Calculated formation energy and minimum direct gap of crystals of space group I-4m2

The following formation energy and minimum direct gap of 15 crystals of space group I-4m2 come from calculations I ran in Quantum ESPRESSO 7.5 with PBEsol. The mean atomic mass column comes from the formula alone, not from the calculations.

```
crystal     mean atomic mass (u)  formation energy (eV/atom)  minimum direct gap (eV)
Mg5TeS4                     37.7                       -1.27                    1.866
AlGa2SbAs2                  73.0                       -0.26                    0.274
HfSi2SnO8                   40.1                       -2.75                    2.858
ZrSi2SnO8                   32.8                       -2.70                    2.811
Ga3SbP2                     65.5                       -0.25                    0.451
Mg4PNCl2                    26.6                       -1.04                    1.755
Zn2Cd3TeS4                  72.4                       -0.60                    0.514
Zn4CdS5                     53.4                       -0.78                    1.710
Si3GeSn2                    65.7                        0.13                    0.197
Mg4SbNCl2                   38.0                       -0.87                    0.659
AlGa4As4P                   63.7                       -0.35                    0.907
Al2Ga2InP5                  46.3                       -0.42                    1.230
Zn4CdTe5                   101.2                       -0.38                    1.056
Mg4AsNCl2                   32.1                       -1.01                    1.371
Mg2ZnTe3                    82.8                       -0.66                    1.760
```

At the top end of formation energy is Si3GeSn2 with 0.13 eV/atom. At the bottom end is HfSi2SnO8 with -2.75 eV/atom. Where the minimum direct gap is larger, the formation energy tends to be lower. Al2Ga2InP5 and Mg4SbNCl2 go against this: Al2Ga2InP5 has the larger minimum direct gap of the two (1.230 eV against 0.659 eV), yet its formation energy is higher (-0.42 eV/atom against -0.87 eV/atom). Among the 3 entries that contain silicon, the formation energy averages -1.77 eV/atom. The remaining crystals average -0.66 eV/atom.